# Crystals of space group Cmmm: calculated net spin moments per atom

We calculated the net spin moments per atom of 10 crystals of space group Cmmm with PBE in FLEUR, and the table collects the results. Each crystal structure had been relaxed with PBEsol beforehand. Only the mean atomic mass is taken from the formula. The other values are calculated.

```
crystal	net moment per atom (μB)	mean atomic mass (u)
NbV3O8	0.3	31
Fe4Co5Pd	1.9	62
Fe7PdPt8	1.4	129
FeNi6Cu	0.8	59
Co5W2Mo	0.2	95
FeAg	1.4	82
Fe4Co5Pt	1.9	71
Fe7NiPt8	1.5	126
Fe4Co5Ni	2.0	58
FeMo	0.0	76
```

Sorting the crystals by net spin moment per atom gives no clear pattern in their mean atomic mass. The 3 crystals that contain platinum have a mean net spin moment per atom of 1.6 μB, the others one of 0.9 μB. Fe4Co5Ni has the largest net spin moment per atom in the table, 2.0 μB, and FeMo the smallest, 0.0 μB.